Films with (11-20) faces: computed maximum atomic spin moment and ionisation energy

The following maximum atomic spin moment and ionisation energy of 11 films with (11-20) faces were calculated with the unnamed code at the PBE level.

\begin{tabular}{lrrrr}
\hline
crystal & crystal structure & film & max. spin moment of an atom (μB) & ionisation energy (eV) \\
\hline
MnZn4Se5(11-20) & R3m & 4.1 Å & 4.2 & 5.3 \\
ErTlTeSe(11-20) & R3m & 4.3 Å & 2.7 & 5.3 \\
FeCuSeO(11-20) & P3m1 & 5.2 Å & 3.3 & 5.2 \\
VSi3C4(11-20) & P3m1 & 7.8 Å & 0.2 & 4.5 \\
NaNdS2(11-20) & R-3m & 4.1 Å & 3.0 & 4.5 \\
La2AlFeO6(11-20) & R-3 & 5.5 Å & 3.5 & 4.4 \\
TiAlO3(11-20) & R-3 & 9.9 Å & 0.8 & 3.7 \\
CeZnAgAs2(11-20) & P3m1 & 6.5 Å & 1.0 & 3.6 \\
NaFeO2(11-20) & R-3m & 9.2 Å & 3.7 & 3.5 \\
La2ScFeO6(11-20) & P-6m2 & 3.8 Å & 2.3 & 3.4 \\
EuGdO2(11-20) & R3m & 7.7 Å & 6.7 & 2.6 \\
\hline
\end{tabular}

The maximum atomic spin moment and the ionisation energy show no clear relation in this table.